Calculated volume per atom and density of states near the Fermi level of crystals of three elements

The table below lists the volume per atom and density of states near the Fermi level of 9 crystals of three elements, as calculated with HSE06 in the unnamed plane-wave code.

\begin{tabular}{lrr}
\hline
crystal & volume per atom (Å³) & DOS within 0.2 eV of the Fermi level (states/eV per atom) \\
\hline
SrPbO3 (cubic perovskite) & 15.0 & 0.06 \\
LaZnSi (P6\_3/mmc) & 22.6 & 0.53 \\
Zr4C3O (Cmmm) & 12.7 & 0.20 \\
VW2N3 (R32) & 9.5 & 0.41 \\
Ti2InW (P4/mmm) & 17.3 & 0.43 \\
TiCu4Ir (F-43m) & 12.6 & 0.66 \\
Tl4Bi3Sb (I4/mmm) & 31.1 & 0.46 \\
Nb2AlC (R-3m) & 14.7 & 0.44 \\
BaScO3 (cubic perovskite) & 14.5 & 0.70 \\
\hline
\end{tabular}

The volume per atom is largest for Tl4Bi3Sb, at 31.1 Å³, and smallest for VW2N3, at 9.5 Å³. The table offers no clear connection between the volume per atom of a crystal and its density of states near the Fermi level. For Zr4C3O and TiCu4Ir the volume per atom is practically the same (12.7 Å³ and 12.6 Å³), whereas the density of states near the Fermi level is not (0.20 states/eV per atom and 0.66 states/eV per atom).